**Table of density, shear modulus and elastic constant C44 for crystals of two elements**

Using VASP at the optB88-vdW level, we calculated the density, shear modulus and elastic constant C44 of 15 crystals of two elements. The results are tabulated below.

| crystal | density (g/cm³) | shear modulus (GPa) | C44 (GPa) |
|---|---|---|---|
| NbRe2 (I4/mmm) | 16.02 | 122.83 | 127 |
| HfB (rock salt) | 11.12 | 90.31 | 58 |
| Zn3Pt (P-6m2) | 10.71 | 29.10 | 29 |
| FeRh (CsCl type) | 9.76 | 72.88 | 104 |
| InMo3 (P4/mmm) | 9.70 | 67.21 | 93 |
| MnRh (CsCl type) | 9.48 | 80.33 | 101 |
| Ga2Au (antifluorite) | 9.31 | 14.46 | 19 |
| YGa3 (Cu3Au type) | 6.33 | 35.29 | 35 |
| ScCd (CsCl type) | 6.00 | 33.42 | 57 |
| YN (rock salt) | 5.83 | 124.96 | 125 |
| CdI2 (R-3m) | 5.53 | 9.01 | 6 |
| TiN (rock salt) | 5.37 | 190.32 | 165 |
| CdBr2 (R-3m) | 5.13 | 9.84 | 6 |
| Li2Te (antifluorite) | 3.40 | 18.93 | 22 |
| CS2 (rutile) | 1.62 | 1.77 | 4 |

At 165 GPa, the elastic constant C44 of TiN is the highest in the set. At the other end, CS2 has an elastic constant C44 of 4 GPa. The elastic constant C44 and the shear modulus broadly move together: crystals with a higher elastic constant C44 mostly show a higher shear modulus. Compare FeRh with HfB: the former has the higher elastic constant C44, at 104 GPa against 58 GPa, but its shear modulus of 72.88 GPa is lower than the 90.31 GPa of HfB. The mean elastic constant C44 is 23 GPa among the 3 crystals that contain cadmium and 74 GPa among the rest.